Formation energy and lattice parameter a across crystals with the Heusler structure

For 9 crystals with the Heusler structure we have calculated the formation energy and lattice parameter a with PBE, using the unnamed plane-wave code, and the results are collected in the following table. We should add that the mean atomic mass does not come from the calculations, since it is fixed by the chemical formula alone.

```
crystal  formation energy (eV/atom)  mean atomic mass (u)   a (Å)
TiAlRu2                       −0.74                 69.25  6.0889
NaSrHg2                       −0.38                127.95  7.8023
TiAl2Co                       −0.29                 40.19  6.0633
NaSrIn2                       −0.25                 85.06  7.8824
TiNbMo2                       −0.09                 83.17  6.3941
TiCo2Mo                       −0.09                 65.42  5.9988
TiCr2Mo                       −0.01                 61.95  6.0308
ZnCd2Ag                        0.04                 99.52  6.7330
Li2BSb                         0.39                 36.61  6.2404
```

The lattice parameter a ranges from 5.9988 Å for TiCo2Mo up to 7.8824 Å for NaSrIn2. We can see a general tendency here: where the lattice parameter a is larger, the mean atomic mass is mostly higher as well.

The tendency does not hold for Li2BSb and TiCo2Mo. With a larger lattice parameter a (6.2404 Å against 5.9988 Å), Li2BSb still has a lower mean atomic mass (36.61 u against 65.42 u). If we separate out the 5 crystals that contain titanium, their mean lattice parameter a comes to 6.1152 Å, compared with 7.1645 Å for the others.